Results for crystals of four elements: band gaps

Calculations with r2SCAN in Quantum ESPRESSO 7.5 yield the band gaps for 11 crystals of four elements. These values make up the table. The calculations start from structures relaxed with another method, PBEsol. The mean atomic mass is not a result of the calculations. It follows directly from the formula.

| crystal | mean atomic mass (u) | band gap (eV) |
|---|---|---|
| Na4CrSO8 (Amm2) | 21.7 | 3.183 |
| Mg2ZrTiO6 (P4/mmm) | 28.4 | 1.326 |
| KNaZrN2 (P-4m2) | 36.3 | 1.750 |
| Mg2ZnCdO4 (Amm2) | 36.3 | 1.943 |
| Sr2ZrTiO6 (I4/m) | 41.0 | 3.275 |
| Sr2ZrTiO6 (Pmm2) | 41.0 | 3.158 |
| ZrTiRuN3 (P3m1) | 47.0 | 0.000 |
| Sr2HfTiO6 (Fm-3m) | 49.8 | 3.064 |
| Ba2ZrTiO6 (P4mm) | 51.0 | 2.970 |
| CaHfSO2 (P4/mmm) | 56.5 | 2.481 |
| Ta3WMo2N6 (P3) | 83.6 | 0.000 |

For the 3 crystals that contain nitrogen, the mean band gap is 0.583 eV. It is 2.675 eV for all other crystals. The mean atomic mass and the band gap show no clear relation in this table.